**Computed formation energy and mean nearest-neighbour distance of crystals of three elements**

The formation energy and mean nearest-neighbour distance given here for 15 crystals of three elements were obtained by calculation, using PET-OMat-S as implemented in UPET.

```
crystal,structure,formation energy (eV/atom),mean nearest-neighbour distance (Å)
CrCoB8,P2/m,-0.180,1.79
ScBC,P6_3/mmc,-0.635,1.95
ZrTi3B8,P6/mmm,-0.998,1.97
Ta3GeN,Cmcm,-0.641,2.27
Si2GeP4,P2_1/m,0.129,2.27
PdPtS2,Pmm2,-0.419,2.33
Zr3HfC4,Pm-3m,-0.936,2.35
MnCo3Ni,R3m,0.036,2.47
TaAl4Co,R-3m,0.031,2.50
Sm2CuS4,I4/mmm,-1.365,2.51
Au3Pd4Sn2,P-3m1,-0.046,2.71
YbNiSb,half-Heusler,-0.906,2.72
KLaAl8,C2/m,-0.156,2.79
GePbSe2,P4/mmm,-0.316,2.99
CsPbI3,Pnma,-1.177,3.37
```

Comparing the formation energy with the mean nearest-neighbour distance across the table, no clear pattern appears. The mean nearest-neighbour distance ranges from 1.79 Å for CrCoB8 to 3.37 Å for CsPbI3.